For 17 point defects in crystals that contain lanthanum, the table gives the maximum shift of a host atom, defect formation energy and outward shift of the neighbours. The calculations used MACE-MPA-0 as implemented in MACE.

```
crystal     crystal structure                                                defect  max. shift of a host atom (Å)  defect formation energy (eV)  mean outward shift of neighbours (Å)
LaCrAsS                P4/nmm                   As-on-Cr antisite, cell of 32 atoms                          0.826                           0.1                                  0.31
LaP3O9                 C222_1             O vacancy (site 4 of 5), cell of 25 atoms                          0.397                           4.5                                 -0.17
LaSc2GaO6                  R3            Sc vacancy (site 2 of 2), cell of 39 atoms                          0.367                          11.3                                  0.30
LaYHf2O7                 Imma                   Hf-on-La antisite, cell of 44 atoms                          0.291                           1.4                                 -0.19
KLaTi2O6                 Amm2             O vacancy (site 2 of 4), cell of 29 atoms                          0.208                           4.2                                  0.05
La3Al11                  Immm           Al vacancy (10-fold site), cell of 27 atoms                          0.197                           1.0                                 -0.05
Ba2LaCu3O7               Pmmm             O vacancy (site 2 of 4), cell of 25 atoms                          0.189                           1.2                                  0.09
La2SiGe                  Amm2           La vacancy (15-fold site), cell of 31 atoms                          0.162                           2.5                                  0.00
NaLaNi4Si2              P-6m2            Ni vacancy (site 2 of 2), cell of 31 atoms                          0.156                           0.5                                 -0.01
LaTaO4                 Cmc2_1             O vacancy (site 2 of 4), cell of 23 atoms                          0.138                           6.4                                 -0.06
LaCe2O3                 P-3m1                          Ce vacancy, cell of 23 atoms                          0.137                           2.3                                  0.11
LaPd3Se4                Pm-3n                   Pd-on-Se antisite, cell of 32 atoms                          0.128                           2.0                                  0.13
LaAl2BiO6               I-42m                   La-on-Bi antisite, cell of 40 atoms                          0.065                          -6.4                                 -0.01
LiLaIn6                P4/mmm  In vacancy (next to 8 In and 4 La), cell of 31 atoms                          0.050                           0.9                                 -0.01
La2FeCoSi2              P-4m2                   Fe-on-Si antisite, cell of 24 atoms                          0.039                           2.5                                  0.00
LaSi2                I4_1/amd                          La vacancy, cell of 29 atoms                          0.036                           3.7                                  0.01
LaTlSe2                  R-3m                   Se-on-Tl antisite, cell of 28 atoms                          0.032                           3.3                                  0.03
```

The largest outward shift of the neighbours in the table is that of the As-on-Cr antisite in LaCrAsS, 0.31 Å. The smallest is that of the Hf-on-La antisite in LaYHf2O7, -0.19 Å. In this set, the defect formation energy does not follow the outward shift of the neighbours in any clear way.

We consider neutral defects only. The energies assume that atoms are exchanged with the pure elements.